For 11 crystals of space group Cm that contain germanium, the formation energies were calculated with LDA in VASP and are given in the table. The mean atomic mass is not a result of the calculations but follows from the formula.

| crystal | formation energy (eV/atom) | mean atomic mass (u) |
|---|---|---|
| GaInCd3GeO8 | -1.639 | 51.6 |
| Cs2Ge2I3Br3 | -1.269 | 103.1 |
| PdPtSiGe | -0.603 | 100.6 |
| Pd3PtSi2Ge2 | -0.585 | 89.5 |
| W3Si5Ge | -0.351 | 85.0 |
| Ge2Sb2SeS4 | -0.291 | 66.2 |
| Si2Ge3 | 0.006 | 54.8 |
| SiGe2Sn | 0.050 | 73.0 |
| Si6Ge5C5 | 0.462 | 37.0 |
| Ge3C2 | 0.599 | 48.4 |
| GeC7 | 0.717 | 19.6 |

The formation energy tends to fall as the mean atomic mass rises across the table. W3Si5Ge has a higher mean atomic mass than GaInCd3GeO8, 85.0 u against 51.6 u. Its formation energy is nevertheless higher, -0.351 eV/atom against -1.639 eV/atom. GeC7 has the highest formation energy in the set, 0.717 eV/atom, while GaInCd3GeO8 has the lowest formation energy, -1.639 eV/atom.